## Crystals of space group R-3m: minimum direct gaps

The following table contains minimum direct gaps for 11 crystals of space group R-3m. The values were calculated with VASP at the PW91 level. The calculations were performed on structures previously relaxed at the PBE level. No calculation is required for the mean atomic mass, which is determined by the formula.

\begin{tabular}{lrr}
\hline
crystal & mean atomic mass (u) & minimum direct gap (eV) \\
\hline
LiAlO2 & 16.48 & 6.290 \\
LiScF4 & 21.31 & 5.936 \\
Sc4AlN5 & 27.68 & 1.316 \\
ScCuF4 & 30.75 & 0.802 \\
ScAgF4 & 38.14 & 2.593 \\
ScAuF4 & 52.99 & 0.750 \\
TiSn3S8 & 55.04 & 0.586 \\
ZrHfO4 & 55.62 & 3.636 \\
ZrSn3S8 & 58.65 & 0.742 \\
HfSn3S8 & 65.92 & 0.804 \\
Pb4SeS3 & 125.49 & 0.438 \\
\hline
\end{tabular}

The minimum direct gap ranges from 0.438 eV for Pb4SeS3 to 6.290 eV for LiAlO2. Crystals with a larger minimum direct gap tend to have a lower mean atomic mass. An exception is formed by ZrHfO4 and ScCuF4: the minimum direct gap of ZrHfO4 (3.636 eV) is larger than that of ScCuF4 (0.802 eV), yet its mean atomic mass (55.62 u) is higher than that of ScCuF4 (30.75 u).